For 6 crystals of space group I-42m, the volume per atom, density and band gap given below were calculated with r2SCAN using VASP 6.6.1.

```
crystal     volume per atom (Å³)  density (g/cm³)  band gap (eV)
TaW14Mo                   16.298             18.2            0.0
In4AsPN2                  20.786              5.9            0.0
Ga3InP4                   21.504              4.3            1.8
GaCu2AgSe4                22.353              5.8            0.0
Ga3InAs4                  24.109              5.4            0.6
Ga3InSb4                  30.361              5.5            0.2
```

The band gap decreases steadily down the group in the series Ga3InP4 1.8 eV, Ga3InAs4 0.6 eV, Ga3InSb4 0.2 eV. In most pairs of crystals, the one whose density is higher has the smaller band gap.